## Change in volume per atom and distance to the site's neighbours across point defects in crystals that contain tellurium

The change in volume per atom and distance to the site's neighbours of 9 point defects in crystals that contain tellurium were calculated with r2SCAN in VASP and are gathered in the table that follows.

| crystal | crystal structure | defect | change in volume (%) | mean distance to neighbours (Å) |
|---|---|---|---|---|
| Hg4TeS3 | P-43m | Bi-doped, cell of 32 atoms | 0.6 | 2.777 |
| MgPbTeSe | R3m | Al-doped, cell of 28 atoms | -1.7 | 2.967 |
| Zn2Cd2TeS3 | P3m1 | 25% In | 5.6 | 2.633 |
| Cd3TeSe2 | P3m1 | Sb-doped, cell of 24 atoms | -0.3 | 2.765 |
| ReMoTe2S2 | Imm2 | 12.5% Bi | 1.0 | 2.985 |
| Zn3CdTe2S2 | Cmm2 | 12.5% As | -1.7 | 2.445 |
| Ga2TeS2 | I4_1md | Sn-doped, cell of 30 atoms | 2.1 | 2.682 |
| Ge4SnTe5 | Cm | 10% Bi | 1.0 | 3.097 |
| GaHgSbTe | R3m | 25% Se | -2.1 | 2.696 |

- No crystal here exceeds Ge4SnTe5 with 10% Bi in distance to the site's neighbours, and none falls below Zn3CdTe2S2 with 12.5% As, whose value of 2.445 Å compares with 3.097 Å for Ge4SnTe5 with 10% Bi.
- No consistent pattern links the distance to the site's neighbours to the change in volume per atom among these crystals.
- The 3 crystals that contain cadmium have a mean distance to the site's neighbours of 2.614 Å, while the remaining ones average 2.867 Å.